We calculate the mean nearest-neighbour distance and band gap of 8 crystals of four elements with PBEsol, using GPAW 26.7.0, and collect the results in the table below.

| crystal | structure | mean nearest-neighbour distance (Å) | band gap (eV) |
|---|---|---|---|
| CsRbHfF6 | P3m1 | 2.2265 | 7.275 |
| Ca2ZrSnO6 | I4/m | 2.1255 | 4.204 |
| TaVAl2O8 | Cm | 1.8071 | 2.207 |
| GaCdBiS4 | I-4 | 2.3987 | 1.343 |
| Al2In4Sb3As3 | C2 | 2.5789 | 0.188 |
| NiPd2PtGe4 | Pm | 2.4370 | 0.000 |
| MnCoMo2Ge2 | P3m1 | 2.5040 | 0.000 |
| Cd3HgTe3S | Pm | 2.6633 | 0.000 |

Crystals with a larger mean nearest-neighbour distance mostly have a smaller band gap. CsRbHfF6 departs from this tendency. Its mean nearest-neighbour distance is larger than that of TaVAl2O8 (2.2265 Å against 1.8071 Å), but its band gap is larger (7.275 eV against 2.207 eV). A further exception appears for Al2In4Sb3As3 and NiPd2PtGe4. Although Al2In4Sb3As3 has the larger mean nearest-neighbour distance, with 2.5789 Å against 2.4370 Å for NiPd2PtGe4, the calculation gives Al2In4Sb3As3 a band gap of 0.188 eV, which is larger than the 0.000 eV of NiPd2PtGe4.